**Computed band gap and net spin moment per atom for crystals of space group R-3**

Below are 6 crystals of space group R-3 with their band gap and net spin moment per atom. The values come from calculations with LDA, run in GPAW. The crystal structures used here were relaxed beforehand with r2SCAN+rVV10. The mean atomic mass needs no calculation. The formula alone fixes it.

```
crystal  band gap (eV)  mean atomic mass (u)  net moment per atom (μB)
CrCl3             1.37                  39.6                       0.8
CrSiSe3           0.57                  63.4                       0.6
CrSiTe3           0.47                  92.6                       0.6
CrSiS3            0.41                  35.3                       0.6
NiPSe3            0.23                  65.3                       0.0
ReCl6             0.00                  57.0                       0.1
```

At 0.8 μB, the net spin moment per atom of CrCl3 is the largest here. The net spin moment per atom of NiPSe3, 0.0 μB, is the smallest. In general, the larger the net spin moment per atom, the larger the band gap.

ReCl6 and NiPSe3 go against this. The net spin moment per atom of ReCl6 is larger, 0.1 μB against 0.0 μB. Yet its band gap is smaller, 0.00 eV against 0.23 eV. Crystals that contain silicon, 3 of them, have a mean net spin moment per atom of 0.6 μB. The remaining ones have a mean of 0.3 μB.